Crystals of space group P-62m and their elastic constant C11, longitudinal speed of sound, elastic constant C44 and Young's modulus

Listed here are 15 crystals of space group P-62m with their elastic constant C11, longitudinal speed of sound, elastic constant C44 and Young's modulus, each obtained from a PET-OMat-S calculation in UPET.

| crystal | C11 (GPa) | longitudinal speed of sound (km/s) | C44 (GPa) | Young's modulus (GPa) |
|---|---|---|---|---|
| Lu3Sc5S | 84.25 | 3.880 | 38.05 | 73 |
| Lu3Sc5Se | 86.04 | 3.849 | 37.61 | 75 |
| Y3VO6 | 139.13 | 6.018 | 18.30 | 77 |
| ThNiPb | 125.04 | 3.314 | 35.52 | 82 |
| TiCrSb | 162.65 | 4.462 | 50.06 | 83 |
| ZrHfAl2Fe2 | 188.73 | 4.999 | 84.30 | 119 |
| Zr6GaTe2 | 171.50 | 4.816 | 53.53 | 122 |
| VPdSi | 252.60 | 5.896 | 103.22 | 182 |
| Ti3V3Si2Ge | 258.87 | 6.866 | 91.14 | 183 |
| Zr3Ta3NiGe2 | 254.00 | 4.894 | 73.52 | 186 |
| Zr3Co3SiGe2 | 226.75 | 5.858 | 110.94 | 196 |
| Ni6Si2C | 310.49 | 6.573 | 132.46 | 223 |
| TiNbSi | 290.10 | 6.975 | 105.44 | 229 |
| VWSi | 361.02 | 5.784 | 93.10 | 247 |
| NbMoSi | 361.27 | 6.816 | 128.61 | 285 |

As a rule, a higher Young's modulus goes along with a higher elastic constant C44 in this table. For VWSi and Zr3Co3SiGe2, things go the other way: VWSi leads in Young's modulus with 247 GPa against 196 GPa, but its elastic constant C44 is lower, at 93.10 GPa compared with 110.94 GPa. For elastic constant C44, the range runs from 18.30 GPa for Y3VO6 up to 132.46 GPa for Ni6Si2C.